**Computed ionisation energy, band gap and electron affinity for films with (11-20) faces**

With HSE06 in VASP 6.6.1, the ionisation energy, band gap and electron affinity were calculated for 16 films with (11-20) faces, and the table collects the results. The crystal structures had been relaxed beforehand with PBE.

| crystal | crystal structure | film | ionisation energy (eV) | band gap (eV) | electron affinity (eV) |
|---|---|---|---|---|---|
| K2BrCl(11-20) | R-3m | 9.2 Å | 6.535 | 5.1 | 1.43 |
| Li2ICl(11-20) | R-3m | 8.0 Å | 6.718 | 4.9 | 1.82 |
| AlN(11-20) | wurtzite | 7.8 Å | 6.487 | 3.9 | 2.60 |
| TiHgN2(11-20) | P3m1 | 5.1 Å | 5.215 | 2.4 | 2.86 |
| SrCaAl4Si4(11-20) | – | 8 Å, Sr at the surface | 3.688 | 0.8 | 2.92 |
| Mg3Bi2(11-20) | P-3m1 | 4.7 Å | 4.823 | 1.5 | 3.35 |
| B2PN(11-20) | P3m1 | 7.2 Å | 5.337 | 1.9 | 3.45 |
| SnPbTe2(11-20) | R-3m | 4.6 Å | 4.936 | 1.4 | 3.55 |
| In4BiSbP2(11-20) | – | 9 Å, Bi at the surface | 4.938 | 1.4 | 3.58 |
| MgPbSeS(11-20) | R3m | 6.1 Å | 4.989 | 1.4 | 3.59 |
| GaIn2SbP2(11-20) | P3m1 | 8.5 Å | 5.228 | 1.5 | 3.70 |
| SiGeSn3C3(11-20) | R3m | 3.6 Å | 4.600 | 0.5 | 4.12 |
| AlIn2P3(11-20) | P3m1 | 6.2 Å | 5.856 | 1.4 | 4.49 |
| AlGa2SbAs2(11-20) | P3m1 | 6.3 Å | 5.413 | 0.9 | 4.55 |
| SrSb2O6(11-20) | P-31m | 10.7 Å | 8.370 | 3.6 | 4.79 |
| Al4AsP3(11-20) | R3m | 5.9 Å | 5.974 | 1.0 | 4.94 |

No crystal in the table exceeds the band gap of K2BrCl(11-20) (5.1 eV), and none falls below that of SiGeSn3C3(11-20) (0.5 eV). As a tendency, crystals whose band gap is larger also have a higher ionisation energy. The tendency does not hold for Mg3Bi2(11-20) and AlGa2SbAs2(11-20): the band gap of Mg3Bi2(11-20) is larger (1.5 eV against 0.9 eV), but its ionisation energy, 4.823 eV, is lower than that of AlGa2SbAs2(11-20), 5.413 eV.